### Outward shift of the neighbours and maximum shift of a host atom for a set of point defects in crystals that contain zinc

I ran SevenNet-l3i5+D3(BJ) calculations in SevenNet for 10 point defects in crystals that contain zinc. The table gives the resulting outward shift of the neighbours and maximum shift of a host atom for each of them.

```json
[
  {"crystal": "Zn5CdS6", "crystal structure": "P3m1", "defect": "S vacancy (site 1 of 6), cell of 35 atoms", "mean outward shift of neighbours (Å)": -0.1, "max. shift of a host atom (Å)": 0.8},
  {"crystal": "ZnIn2S4", "crystal structure": "R3m", "defect": "S vacancy (next to 3 In), cell of 27 atoms", "mean outward shift of neighbours (Å)": -0.4, "max. shift of a host atom (Å)": 0.4},
  {"crystal": "ZnSiN2", "crystal structure": "R3m", "defect": "N vacancy (next to 1 Si), cell of 27 atoms", "mean outward shift of neighbours (Å)": -0.1, "max. shift of a host atom (Å)": 0.3},
  {"crystal": "Zn3CdSn2O8", "crystal structure": "Imm2", "defect": "Cd-on-Sn antisite, cell of 28 atoms", "mean outward shift of neighbours (Å)": 0.2, "max. shift of a host atom (Å)": 0.2},
  {"crystal": "Zn2CdS3", "crystal structure": "R3", "defect": "Zn vacancy (site 2 of 2), cell of 23 atoms", "mean outward shift of neighbours (Å)": -0.2, "max. shift of a host atom (Å)": 0.2},
  {"crystal": "ZnN2O6", "crystal structure": "Pa-3", "defect": "Zn vacancy, cell of 35 atoms", "mean outward shift of neighbours (Å)": 0.1, "max. shift of a host atom (Å)": 0.1},
  {"crystal": "ZnCd2TeSe2", "crystal structure": "Cm", "defect": "Cd vacancy (site 4 of 4), cell of 35 atoms", "mean outward shift of neighbours (Å)": -0.3, "max. shift of a host atom (Å)": 0.4},
  {"crystal": "Mg3Zn2CdSe6", "crystal structure": "P3m1", "defect": "Se vacancy (site 2 of 6), cell of 35 atoms", "mean outward shift of neighbours (Å)": -0.5, "max. shift of a host atom (Å)": 0.9},
  {"crystal": "ZnH2O2", "crystal structure": "–", "defect": "H vacancy, sheet, cell of 34 atoms", "mean outward shift of neighbours (Å)": 0.1, "max. shift of a host atom (Å)": 0.1},
  {"crystal": "Zn2Al3GaO8", "crystal structure": "R-3m", "defect": "Zn vacancy, cell of 27 atoms", "mean outward shift of neighbours (Å)": 0.1, "max. shift of a host atom (Å)": 0.1}
]
```

Of all entries, the Cd-on-Sn antisite in Zn3CdSn2O8 has the largest outward shift of the neighbours, at 0.2 Å, and the Se vacancy in Mg3Zn2CdSe6 the smallest, at -0.5 Å. I see a tendency for outward shift of the neighbours and maximum shift of a host atom to move in opposite directions, with some exceptions. Among the exceptions I count the Cd-on-Sn antisite in Zn3CdSn2O8 and the Zn vacancy in ZnN2O6. Here the crystal with the larger outward shift of the neighbours, the Cd-on-Sn antisite in Zn3CdSn2O8 (0.2 Å against 0.1 Å), has the larger maximum shift of a host atom (0.2 Å against 0.1 Å). Among the 4 crystals that contain oxygen, the outward shift of the neighbours averages 0.1 Å. The remaining crystals average -0.3 Å.